## Elastic constant C12, formation energy and minimum optical phonon frequency of crystals of space group P3m1 that contain iodine

The table below contains 8 crystals of space group P3m1 that contain iodine. For each of them it gives the elastic constant C12, formation energy and minimum optical phonon frequency, which were calculated with PBE+D3(BJ) using GPAW.

```json
[
  {"crystal": "Be2SbI", "C12 (GPa)": 39, "formation energy (eV/atom)": 0.085, "min. optical phonon at Γ (cm⁻¹)": 45.1},
  {"crystal": "Be2AsI", "C12 (GPa)": 44, "formation energy (eV/atom)": -0.156, "min. optical phonon at Γ (cm⁻¹)": 51.9},
  {"crystal": "Be2PI", "C12 (GPa)": 46, "formation energy (eV/atom)": -0.256, "min. optical phonon at Γ (cm⁻¹)": 72.0},
  {"crystal": "RhAsI", "C12 (GPa)": 48, "formation energy (eV/atom)": -0.281, "min. optical phonon at Γ (cm⁻¹)": 98.2},
  {"crystal": "MgCdPI", "C12 (GPa)": 38, "formation energy (eV/atom)": -0.494, "min. optical phonon at Γ (cm⁻¹)": 32.8},
  {"crystal": "HfAsI", "C12 (GPa)": 20, "formation energy (eV/atom)": -0.827, "min. optical phonon at Γ (cm⁻¹)": 77.5},
  {"crystal": "HfPI", "C12 (GPa)": 22, "formation energy (eV/atom)": -0.918, "min. optical phonon at Γ (cm⁻¹)": 81.0},
  {"crystal": "ZrPI", "C12 (GPa)": 21, "formation energy (eV/atom)": -0.971, "min. optical phonon at Γ (cm⁻¹)": 94.6}
]
```

The elastic constant C12 ranges from 20 GPa for HfAsI to 48 GPa for RhAsI. Crystals with a higher elastic constant C12 mostly have a higher formation energy as well, though not in every case. RhAsI and Be2SbI go against this tendency. The elastic constant C12 of RhAsI (48 GPa) is higher than that of Be2SbI (39 GPa), yet its formation energy (−0.281 eV/atom) is lower than the formation energy of Be2SbI (0.085 eV/atom). For the 3 crystals in the table that contain beryllium, the elastic constant C12 averages 43 GPa, while the remaining crystals average 30 GPa. The elastic constant C12 decreases step by step along Be2PI 46 GPa, Be2AsI 44 GPa, Be2SbI 39 GPa, where one element is exchanged for the one below it in the same group.